Calculated maximum shift of a host atom and defect formation energy of point defects in crystals that contain indium

For each of 6 point defects in crystals that contain indium, the workflow calculated the maximum shift of a host atom and defect formation energy with PBE, using GPAW 26.7.0. The results are collected in the following table.

| crystal | crystal structure | defect | max. shift of a host atom (Å) | defect formation energy (eV) |
|---|---|---|---|---|
| InP | I-4m2 | P interstitial, −1.5% biaxial strain in the (001) plane, cell of 33 atoms | 0.920 | 3.153 |
| Al3InAs4 | Amm2 | In-on-As antisite (next to 4 Al), cell of 32 atoms | 0.246 | 3.004 |
| GaInSb2 | R3m | Ga-on-Sb antisite (next to 1 Ga and 3 In), cell of 28 atoms | 0.199 | 1.156 |
| GaInAs2 | P-4m2 | In-on-Ga antisite, cell of 32 atoms | 0.129 | 0.166 |
| GaInTeSe | – | Se-on-Te antisite, sheet, cell of 36 atoms | 0.083 | −0.400 |
| Al3InO6 | R3 | Al-on-In antisite, cell of 40 atoms | 0.218 | −3.395 |

Across the table, crystals with a higher defect formation energy mostly have a larger maximum shift of a host atom as well, although the link is not strict. The comparison between the In-on-Ga antisite in GaInAs2 and the Al-on-In antisite in Al3InO6 departs from this pattern, since the In-on-Ga antisite in GaInAs2 has the higher defect formation energy, 0.166 eV against −3.395 eV, while its maximum shift of a host atom is smaller, 0.129 Å against 0.218 Å. Among all entries, the P interstitial in InP shows the highest defect formation energy and the Al-on-In antisite in Al3InO6 the lowest defect formation energy, with values of 3.153 eV and −3.395 eV respectively. The defect energies are for neutral defects, where atoms are exchanged with the pure elements.